Point defects in crystals that contain phosphorus: outward shift of the neighbours, density of states near the Fermi level and defect formation energy

What follows is a table of outward shift of the neighbours, density of states near the Fermi level and defect formation energy for 14 point defects in crystals that contain phosphorus, computed with r2SCAN in the unnamed code.

```
crystal	crystal structure	defect	mean outward shift of neighbours (Å)	DOS within 0.4 eV of the Fermi level (states/eV per atom)	defect formation energy (eV)
Sc5PN4	R-3m	Sc vacancy (site 2 of 3), cell of 29 atoms	0.166	0.1	6.38
NbPS	Immm	S-on-Nb antisite, cell of 30 atoms	0.089	0.3	4.68
TaNbP2	Cm	P-on-Ta antisite (site 1 of 3), cell of 36 atoms	0.011	0.3	4.57
TaNb7As2P6	Cm	P vacancy (site 1 of 6), cell of 31 atoms	0.030	0.3	4.45
Nb2AsP	Imm2	Nb vacancy (next to 4 As and 2 P), +2% biaxial strain in the (001) plane, cell of 35 atoms	-0.024	0.4	4.06
Ti5Ni4P4	I4/m	Ti vacancy (11-fold site), cell of 25 atoms	-0.011	0.7	3.23
Ga4Sb2AsP	Cm	Sb vacancy (site 2 of 2), cell of 31 atoms	-0.332	0.1	2.47
Ta2Mo2AsP3	Cm	Mo vacancy (site 1 of 2), cell of 23 atoms	-0.046	0.3	2.41
InP	rock salt	In vacancy, cell of 31 atoms	0.147	0.5	2.31
GaInP2	R-3m	In vacancy, cell of 27 atoms	0.111	0.5	2.04
BaPtP	P2_13	Pt vacancy, cell of 23 atoms	0.171	0.4	1.93
WP2	C2/m	W vacancy, cell of 35 atoms	-0.040	0.3	1.55
Ba3Zn2Au2P4	P-3m1	P-on-Au antisite, cell of 33 atoms	0.092	0.2	1.20
LiNiP2O7	C2	O vacancy (site 2 of 4), cell of 32 atoms	1.134	0.2	0.70
```

If you sort the crystals by outward shift of the neighbours, the defect formation energy jumps around without any clear trend. Among the 4 crystals that contain arsenic, the outward shift of the neighbours averages -0.093 Å, while the other crystals average 0.187 Å. The O vacancy in LiNiP2O7 has the largest outward shift of the neighbours in the table, at 1.134 Å. The smallest outward shift of the neighbours belongs to the Sb vacancy in Ga4Sb2AsP, at -0.332 Å.